**Crystals of space group Pm-3m that contain oxygen: transverse speed of sound, density and heat capacity at 300 K**

The table lists transverse speed of sound, density and heat capacity at 300 K for 10 crystals of space group Pm-3m that contain oxygen, all computed with PET-OMAD-S in UPET 0.3.1.

\begin{tabular}{lrrr}
\hline
crystal & transverse speed of sound (km/s) & density (g/cm³) & isobaric heat capacity at 300 K (J/(K·mol of atoms)) \\
\hline
NbO & 3.993 & 7.358 & 20.6 \\
CaCd3O4 & 2.861 & 7.003 & 22.5 \\
Sr3PbO & 2.458 & 6.027 & 24.4 \\
Sc3InO & 3.401 & 5.213 & 22.4 \\
Sc3GaO & 3.714 & 4.611 & 22.2 \\
Ca3CdO4 & 3.878 & 4.609 & 21.9 \\
Mg3ZnO4 & 5.059 & 4.434 & 19.8 \\
SrCa3O4 & 4.272 & 3.906 & 22.2 \\
Sc3AlO & 4.330 & 3.617 & 21.8 \\
CaMg3O4 & 5.573 & 3.453 & 20.4 \\
\hline
\end{tabular}

Sr3PbO has the highest heat capacity at 300 K (24.4 J/(K·mol of atoms)), Mg3ZnO4 the lowest (19.8 J/(K·mol of atoms)). Where the heat capacity at 300 K is higher, the transverse speed of sound is mostly lower. SrCa3O4 breaks the pattern relative to Ca3CdO4, with a higher heat capacity at 300 K (22.2 J/(K·mol of atoms) vs 21.9 J/(K·mol of atoms)) but a higher transverse speed of sound (4.272 km/s vs 3.878 km/s). Down the group, the heat capacity at 300 K goes up step by step (Sc3AlO 21.8 J/(K·mol of atoms), Sc3GaO 22.2 J/(K·mol of atoms), Sc3InO 22.4 J/(K·mol of atoms)).